### Table of mean nearest-neighbour distance, minimum direct gap and effective electron mass for crystals of space group F-43m

The following mean nearest-neighbour distance, minimum direct gap and effective electron mass of 8 crystals of space group F-43m come from calculations I ran in VASP with PBEsol.

```
crystal     mean nearest-neighbour distance (Å)  minimum direct gap (eV)  electron mass (mₑ)
CsRbYTlCl6                                2.913                      3.9                0.70
TiAl2Ru                                   2.639                      0.5                0.42
CsRbPbCl6                                 2.784                      1.2                0.42
CaTaNbO6                                  2.054                      1.8                0.37
SrZrHfPbO6                                2.225                      3.1                0.36
CaLiNbPbO6                                2.152                      2.1                0.30
NaIn5S8                                   2.548                      0.4                0.09
Li5AsO                                    2.074                      0.5                0.09
```

CsRbYTlCl6 has the largest mean nearest-neighbour distance in the table, at 2.913 Å, and CaTaNbO6 the smallest, at 2.054 Å. Crystals with a larger mean nearest-neighbour distance mostly have a larger effective electron mass as well. The tendency does not hold for NaIn5S8 and CaTaNbO6. Although NaIn5S8 has the larger mean nearest-neighbour distance, 2.548 Å compared with 2.054 Å, its effective electron mass of 0.09 mₑ is smaller than the 0.37 mₑ of CaTaNbO6. With mean nearest-neighbour distance values of 2.054 Å and 2.074 Å, CaTaNbO6 and Li5AsO are almost equal in this respect, yet their effective electron mass differs clearly: 0.37 mₑ against 0.09 mₑ.